**Summary of elastic constant C12, Poisson's ratio and longitudinal speed of sound in crystals of space group P3m1**

The table lists the elastic constant C12, Poisson's ratio and longitudinal speed of sound of 14 crystals of space group P3m1, calculated with Stillinger-Weber in LAMMPS.

```
crystal	C12 (GPa)	Poisson's ratio	longitudinal speed of sound (km/s)
Cd4Hg2Se3S3	38.21	0.28	4.0
Zn5HgSe2S4	60.69	0.34	4.8
Cd2HgSe3	35.10	0.28	3.7
Cd2HgTe3	30.65	0.31	3.2
ZnCd5Se4S2	37.31	0.26	4.4
Cd2HgSe2S	35.67	0.28	3.8
Zn6CdHgS8	60.72	0.34	5.0
Hg4Te3Se	35.38	0.35	2.8
CdHg5Te3S3	40.17	0.35	3.1
Hg2SeS	46.86	0.34	3.3
Zn6TeSe4S	64.13	0.32	4.9
Cd3HgTe2Se2	32.77	0.30	3.5
Zn4TeSe3	64.27	0.32	4.7
Cd2HgS3	39.61	0.27	4.4
```

Of all entries, Zn4TeSe3 has the highest elastic constant C12, at 64.27 GPa, and Cd2HgTe3 the lowest, at 30.65 GPa. As the elastic constant C12 rises, the longitudinal speed of sound mostly rises too, though not in every case. Compare CdHg5Te3S3 and Cd2HgSe3: CdHg5Te3S3 has the higher elastic constant C12, 40.17 GPa against 35.10 GPa, yet its longitudinal speed of sound of 3.1 km/s is lower than the 3.7 km/s found for Cd2HgSe3. Hg2SeS is another exception: its elastic constant C12 of 46.86 GPa is higher than the 37.31 GPa of ZnCd5Se4S2, yet its longitudinal speed of sound of 3.3 km/s is lower than the 4.4 km/s of ZnCd5Se4S2. Down the group, the elastic constant C12 falls at every step: Cd2HgS3 39.61 GPa, Cd2HgSe3 35.10 GPa, Cd2HgTe3 30.65 GPa. Mean elastic constant C12: 57.42 GPa for the 5 crystals that contain zinc, 37.16 GPa for the others.